# Crystals of space group Pmmn: maximum atomic spin moment and formation energy

We run VASP with PBE on 9 crystals of space group Pmmn and report their calculated maximum atomic spin moment and formation energy in the table. Unlike the other columns, the mean atomic mass depends only on the formula.

| crystal | mean atomic mass (u) | max. spin moment of an atom (μB) | formation energy (eV/atom) |
|---|---|---|---|
| Ni6Mo2P3 | 57.9 | 0.00 | −0.483 |
| Ni6Mo2Ge3 | 69.3 | 0.00 | −0.148 |
| Sc3Ni6Bi2Sb3 | 90.7 | 0.00 | −0.401 |
| Sc3Ga5Co6 | 59.8 | 0.57 | −0.387 |
| LaIn6Co2Ni | 100.4 | 1.08 | −0.203 |
| Ta4VFe5B5 | 73.9 | 1.50 | −0.579 |
| LaFe3Sn6 | 101.9 | 1.60 | −0.153 |
| LaIn6Fe3 | 99.5 | 2.27 | −0.050 |
| Ba6MnBi5 | 160.3 | 3.85 | −0.708 |

A larger maximum atomic spin moment tends to go with a higher mean atomic mass in this set. One exception involves Sc3Ga5Co6 and Sc3Ni6Bi2Sb3. The maximum atomic spin moment of Sc3Ga5Co6 is larger (0.57 μB against 0.00 μB), but its mean atomic mass is lower (59.8 u against 90.7 u).